Listed here are 15 crystals of space group Pm with their longitudinal speed of sound, maximum zone-centre phonon frequency without LO shift and Poisson's ratio, all calculated at the PET-OMat-S level using UPET.

<table>
<tr><th>crystal</th><th>longitudinal speed of sound (km/s)</th><th>max. phonon at Γ, no LO shift (cm⁻¹)</th><th>Poisson's ratio</th></tr>
<tr><td>AlIn5SbAs4P</td><td>4.0</td><td>333</td><td>0.282</td></tr>
<tr><td>HfNiPt2Si4</td><td>4.4</td><td>361</td><td>0.387</td></tr>
<tr><td>Pd3Pt2RuSi3</td><td>4.7</td><td>379</td><td>0.341</td></tr>
<tr><td>Al4SeS3</td><td>4.8</td><td>464</td><td>0.261</td></tr>
<tr><td>Hf3IrSi4</td><td>4.8</td><td>412</td><td>0.315</td></tr>
<tr><td>MgCdCu2O4</td><td>4.9</td><td>516</td><td>0.406</td></tr>
<tr><td>HfTiSiGe</td><td>5.4</td><td>363</td><td>0.267</td></tr>
<tr><td>CoPd2PtSi4</td><td>5.4</td><td>415</td><td>0.319</td></tr>
<tr><td>Zr3NiSi4</td><td>5.7</td><td>405</td><td>0.321</td></tr>
<tr><td>Nb3IrSi4</td><td>5.7</td><td>407</td><td>0.362</td></tr>
<tr><td>ZrIrMo2Si4</td><td>5.9</td><td>449</td><td>0.325</td></tr>
<tr><td>Si7Sn</td><td>7.0</td><td>488</td><td>0.232</td></tr>
<tr><td>HfTi7Si7Ge</td><td>7.0</td><td>437</td><td>0.243</td></tr>
<tr><td>TiTa2Nb3C6</td><td>7.4</td><td>652</td><td>0.257</td></tr>
<tr><td>ScAl2GaN4</td><td>8.4</td><td>701</td><td>0.289</td></tr>
</table>

On the whole, the longitudinal speed of sound is higher where the maximum zone-centre phonon frequency without LO shift is higher. One exception is Al4SeS3, whose maximum zone-centre phonon frequency without LO shift of 464 cm⁻¹ is higher than the 405 cm⁻¹ of Zr3NiSi4, whilst its longitudinal speed of sound, 4.8 km/s, is lower than 5.7 km/s. Of the crystals listed, 10 contain silicon. Their mean maximum zone-centre phonon frequency without LO shift is 412 cm⁻¹, compared with 533 cm⁻¹ for the rest.